Calculations with PBE in Quantum ESPRESSO were made for 8 point defects in crystals that contain barium, and the maximum atomic spin moment and gap between filled and empty levels obtained from them are listed below.

| crystal | crystal structure | defect | max. spin moment of an atom (μB) | gap between filled and empty levels (eV) |
|---|---|---|---|---|
| BaPdF4 | I4/mcm | Ba vacancy, cell of 23 atoms | 0.30 | 0.0 |
| Ba2I2O | Ibam | 12.5% Te | 0.54 | 0.4 |
| Ba2ZrTiO6 | Fm-3m | 8.33% N | 0.54 | 0.0 |
| BaZrO3 | R-3m | 14.3% Bi, −2% biaxial strain in the (111) plane | 0.14 | 0.3 |
| Ba2SrTi3O9 | Pm | 5.56% N | 0.59 | 0.1 |
| BaSrMgWO6 | F-43m | Mg-on-W antisite, cell of 40 atoms | 0.48 | 0.0 |
| Ba3ZrSnO7 | I4mm | Ba vacancy (site 1 of 3), cell of 23 atoms | 0.25 | 0.0 |
| Ba2SnS4 | P2_1/c | As-doped, cell of 28 atoms | 0.35 | 0.6 |

The values of the maximum atomic spin moment were scattered without a clear pattern when set against the gap between filled and empty levels.